Table of minimum direct gap and effective electron mass for crystals that contain zinc

For 6 crystals that contain zinc, PBEsol calculations in PySCF yield the minimum direct gap and effective electron mass shown in the table. A prior r2SCAN relaxation fixes the structures used here. The mean atomic mass column reflects the formula of each crystal, not a computed value.

```json
[
  {"crystal": "CsZnSb (P-6m2)", "mean atomic mass (u)": 106.7, "minimum direct gap (eV)": 0.442, "electron mass (mₑ)": 0.044},
  {"crystal": "ZnCdSeS (P3m1)", "mean atomic mass (u)": 72.2, "minimum direct gap (eV)": 0.622, "electron mass (mₑ)": 0.089},
  {"crystal": "CsZnP (P-6m2)", "mean atomic mass (u)": 76.4, "minimum direct gap (eV)": 0.697, "electron mass (mₑ)": 0.174},
  {"crystal": "KZnF3 (cubic perovskite)", "mean atomic mass (u)": 32.3, "minimum direct gap (eV)": 5.433, "electron mass (mₑ)": 0.433},
  {"crystal": "ZnPbSeS (P3m1)", "mean atomic mass (u)": 95.9, "minimum direct gap (eV)": 1.055, "electron mass (mₑ)": 0.619},
  {"crystal": "TiZnN2 (P3m1)", "mean atomic mass (u)": 35.3, "minimum direct gap (eV)": 1.340, "electron mass (mₑ)": 1.544}
]
```

The minimum direct gap and the effective electron mass mostly increase together across the table. KZnF3 and ZnPbSeS go the other way. KZnF3 has the larger minimum direct gap, 5.433 eV against 1.055 eV, and still its effective electron mass is smaller, 0.433 mₑ against 0.619 mₑ. The effective electron mass ranges from 0.044 mₑ for CsZnSb up to 1.544 mₑ for TiZnN2.